### Calculated Young's modulus and Poisson's ratio for crystals of four elements

For 9 crystals of four elements, Young's modulus and Poisson's ratio were calculated with PET-OMAD-S in UPET 0.3.1, and the table gives the results.

| crystal | structure | Young's modulus (GPa) | Poisson's ratio |
|---|---|---|---|
| Mg3Sb2As2P2 | Cmm2 | 26 | 0.4089 |
| Li2Al3AgTe6 | P31m | 33 | 0.3688 |
| Cd4HgTe3Se2 | Imm2 | 38 | 0.3582 |
| Cd2HgSeS2 | P3m1 | 42 | 0.3758 |
| BeCd4Te3Se2 | Cm | 45 | 0.3380 |
| ZnPb2Te2S | P-3m1 | 57 | 0.3152 |
| Al3Ga2BP6 | P3m1 | 114 | 0.2816 |
| ZrTiSiGe | Pm | 202 | 0.2462 |
| Nb2PtIrMo4 | Pm | 242 | 0.3379 |

The highest Poisson's ratio is that of Mg3Sb2As2P2, at 0.4089, and the lowest is that of ZrTiSiGe, at 0.2462. Where the Young's modulus is higher, the Poisson's ratio is mostly lower. The tendency fails for Nb2PtIrMo4 and Al3Ga2BP6: Young's modulus 242 GPa against 114 GPa, Poisson's ratio 0.3379 against 0.2816. The crystal with the higher Young's modulus, Nb2PtIrMo4, has the higher Poisson's ratio.

These calculations do not show whether all of these crystals can be made, and some exist only on paper.